Fermi velocity and bulk modulus of crystals that contain zirconium

Calculations with PBE, run in Quantum ESPRESSO, supplied the Fermi velocity and bulk modulus of the 8 crystals that contain zirconium collected in the table below. The mean atomic mass listed in the table is not a result of the calculations. It follows directly from the chemical formula.

| crystal | mean atomic mass (u) | mean Fermi velocity (×10⁵ m/s) | bulk modulus (GPa) |
|---|---|---|---|
| ZrHfN2 (P-6m2) | 74.4 | 5.673 | 254 |
| Zr2CN (P4/mmm) | 52.1 | 7.911 | 237 |
| ZrRh (CsCl type) | 97.1 | 5.403 | 166 |
| ZrNi (CsCl type) | 75.0 | 4.247 | 138 |
| ZrHf (WC type) | 134.9 | 3.164 | 101 |
| ZrZn3 (Fm-3m) | 71.8 | 5.186 | 99 |
| Zr3Hf (Cu3Au type) | 113.0 | 4.353 | 94 |
| ZrCd3 (Cu3Au type) | 107.1 | 3.896 | 77 |

In most cases, the crystals with the higher Fermi velocity turn out to be the ones with the lower mean atomic mass. The trend does not always hold. ZrHfN2 has a higher Fermi velocity than ZrZn3 (5.673 ×10⁵ m/s against 5.186 ×10⁵ m/s), yet its mean atomic mass is higher: 74.4 u compared with 71.8 u. ZrHf has the lowest Fermi velocity in the table (3.164 ×10⁵ m/s), and Zr2CN the highest (7.911 ×10⁵ m/s).